### Films with (0001) faces that contain oxygen: minimum direct gap, ionisation energy and electron affinity

This screening covers 6 films with (0001) faces that contain oxygen. For each crystal, the minimum direct gap, ionisation energy and electron affinity were computed at the r2SCAN+rVV10 level using VASP. Before these calculations, all structures had been relaxed with PBE.

```
crystal       crystal structure    film  minimum direct gap (eV)  ionisation energy (eV)  electron affinity (eV)
Al2O3(0001)                R-3c  13.1 Å                     5.48                     6.9                    1.40
MgSiO3(0001)                R-3   9.1 Å                     4.85                     5.5                    0.80
La2O3(0001)               P-3m1   6.2 Å                     4.46                     5.9                    1.53
SiO2(0001)               P3_221   9.2 Å                     4.08                     8.8                    4.72
GeO2(0001)               P3_121   9.6 Å                     3.95                     8.7                    4.83
SnO2(0001)               P3_221  10.6 Å                     2.13                     7.8                    5.71
```

There is an inverse tendency between minimum direct gap and electron affinity. Crystals with a larger minimum direct gap mostly show a smaller electron affinity. An example against the trend is Al2O3(0001). Its minimum direct gap of 5.48 eV exceeds the 4.85 eV of MgSiO3(0001). Its electron affinity of 1.40 eV is nonetheless larger than that of MgSiO3(0001), which is 0.80 eV. Of all crystals listed, Al2O3(0001) has the largest minimum direct gap (5.48 eV). SnO2(0001) has the smallest minimum direct gap (2.13 eV).